**Computed formation energy, density and minimum direct gap for crystals that contain arsenic**

The following table contains calculated formation energy, density and minimum direct gap for 11 crystals that contain arsenic. The calculations were done with WC in GPAW. The column with the mean atomic mass is determined by the formula of each crystal rather than by the calculations.

```
crystal,formation energy (eV/atom),density (g/cm³),minimum direct gap (eV),mean atomic mass (u)
BAsO4 (I-4),-1.70,3.558,4.886,24.95
Al3As2P (P3m1),-0.50,3.279,2.081,43.63
Al4AsP3 (Amm2),-0.56,2.716,1.311,34.47
Al4As3P (Amm2),-0.49,3.386,1.290,45.46
BeCdSi2As4 (I-4),-0.12,4.666,1.149,59.66
Al3Sb2As (I-4m2),-0.22,4.101,0.901,66.56
ScAsO4 (Cmmm),-2.18,4.788,0.766,30.65
Al2SbAs (P-4m2),-0.27,4.018,0.643,62.66
Ga4As3P (Amm2),-0.32,4.958,0.592,66.83
Ga4Sb2AsP (I-4),-0.22,5.233,0.414,78.54
In4AsP3 (Amm2),-0.21,5.016,0.261,78.39
```

The mean atomic mass and the formation energy mostly rise together in this table: a higher mean atomic mass usually goes with a higher formation energy. For Ga4As3P and BeCdSi2As4, the trend is reversed: Ga4As3P has the higher mean atomic mass of the two (66.83 u and 59.66 u), but the formation energy of Ga4As3P (-0.32 eV/atom) is lower than that of BeCdSi2As4 (-0.12 eV/atom). The formation energy ranges from -2.18 eV/atom for ScAsO4 to -0.12 eV/atom for BeCdSi2As4.